### Table of band gap and density for crystals that contain tellurium

The table below holds the band gap and density for 13 crystals that contain tellurium. All values are computed with HISS+SOC in the unnamed code.

| crystal | structure | band gap (eV) | density (g/cm³) |
|---|---|---|---|
| Zr2TeSe | Amm2 | 0.000 | 7.49 |
| Al2Ga2GeSb2Te | C2 | 1.354 | 4.80 |
| Zr3Te2Se | Cmcm | 0.000 | 7.56 |
| GeSn2Te4 | C2/m | 0.000 | 6.30 |
| Al4GeSb2Te | I-42m | 1.616 | 4.12 |
| Ga4GeSb2Te | I-42m | 0.911 | 5.50 |
| Zr6TeSe5 | P-62m | 0.000 | 7.33 |
| GeSn2Te3Se | Cm | 0.000 | 6.09 |
| GeSn2Te2Se2 | C2/m | 0.000 | 6.17 |
| ZrTe | NiAs type | 0.000 | 7.74 |
| GaInTe2 | I4/mcm | 0.276 | 5.96 |
| GeTe | R3m | 0.719 | 5.96 |
| Mg5ZnTe6 | P-31m | 0.524 | 5.13 |

On the whole, a larger band gap goes with a lower density in this table. Ga4GeSb2Te has a larger band gap than Mg5ZnTe6 (0.911 eV against 0.524 eV), yet its density is higher (5.50 g/cm³ against 5.13 g/cm³).